## Computed density of states near the Fermi level and net spin moment per atom for a set of films with (111) faces

For each of 12 films with (111) faces, the workflow calculated the density of states near the Fermi level and net spin moment per atom with PBEsol, using SIESTA. The results are collected in the following table. Structural relaxation was carried out earlier with PBE, and the relaxed structures served as input for these calculations.

```
crystal         crystal structure                    film  DOS within 0.2 eV of the Fermi level (states/eV per atom)  net moment per atom (μB)
Fe3Ni3Pt2(111)                  –  9 Å, Ni at the surface                                                        1.0                       1.5
Fe3Pt2Os3(111)                  –  9 Å, Os at the surface                                                        1.1                       1.0
Mn3Fe3Pt2(111)                  –  9 Å, Mn at the surface                                                        1.1                       2.5
Fe(111)                       bcc                   6.6 Å                                                        1.1                       2.6
Fe3Pt(111)             Cu3Au type                   4.3 Å                                                        1.2                       2.4
MnNi3(111)             Cu3Au type                   4.1 Å                                                        1.2                       1.4
FeNi3(111)             Cu3Au type                   4.1 Å                                                        1.2                       1.2
MnNi6Pt(111)                    –  8 Å, Mn at the surface                                                        1.3                       1.0
VPt3(111)              Cu3Au type                   6.8 Å                                                        1.3                       0.2
FeNi6Pt(111)                    –  8 Å, Fe at the surface                                                        1.4                       0.9
Ni6PtGe(111)                    –  8 Å, Ge at the surface                                                        1.6                       0.4
Ni3Pt(111)                      –  8 Å, Pt at the surface                                                        1.7                       0.7
```

- Of the crystals in the table, Fe(111) has the largest net spin moment per atom, at 2.6 μB, and VPt3(111) the smallest net spin moment per atom, at 0.2 μB.
- Across the table, crystals with a larger net spin moment per atom mostly have a lower density of states near the Fermi level, although the link is not strict.
- One exception is Fe3Pt(111) compared with Fe3Pt2Os3(111). Although the net spin moment per atom of Fe3Pt(111) is larger, at 2.4 μB against 1.0 μB, its density of states near the Fermi level of 1.2 states/eV per atom is higher than the 1.1 states/eV per atom of Fe3Pt2Os3(111).
- Likewise, Mn3Fe3Pt2(111) has a larger net spin moment per atom than Fe3Ni3Pt2(111) (2.5 μB against 1.5 μB), and still the density of states near the Fermi level of Mn3Fe3Pt2(111) is higher, with 1.1 states/eV per atom compared with 1.0 states/eV per atom.
- The 7 crystals that contain iron have a mean net spin moment per atom of 1.7 μB, while the remaining crystals average 0.7 μB.